Point defects in crystals that contain aluminium and their gap between filled and empty levels and outward shift of the neighbours

The table lists the gap between filled and empty levels and outward shift of the neighbours of 8 point defects in crystals that contain aluminium. All values were calculated with PBEsol in VASP.

| crystal | crystal structure | defect | gap between filled and empty levels (eV) | mean outward shift of neighbours (Å) |
|---|---|---|---|---|
| AlInO3 | R3c | In vacancy, cell of 39 atoms | 0.000 | 0.14 |
| AlGaIn2As4 | P3m1 | In vacancy (site 2 of 2), cell of 31 atoms | 0.000 | -0.39 |
| AlSb | wurtzite | Al vacancy, −0.75% biaxial strain in the (0001) plane, cell of 35 atoms | 0.000 | -0.32 |
| AlIn4As3P2 | R3m | Al-on-P antisite (next to 1 Al and 3 In), cell of 30 atoms | 0.000 | 0.08 |
| AlGa3In4N8 | P3m1 | Al-on-Ga antisite (site 3 of 3), cell of 48 atoms | 0.183 | -0.05 |
| Al5GaN6 | P31m | Al vacancy (site 2 of 2), cell of 35 atoms | 0.255 | 0.19 |
| Al3In2As5 | R3m | In-on-Al antisite (site 2 of 3), cell of 30 atoms | 0.643 | 0.13 |
| Sc2AlGaO6 | R3 | Al-on-Ga antisite, cell of 40 atoms | 4.361 | -0.06 |

Among the crystals, 5 contain indium. On average, their gap between filled and empty levels is 0.165 eV. The remaining crystals average 1.539 eV. In this table, the outward shift of the neighbours does not follow the gap between filled and empty levels in any clear way.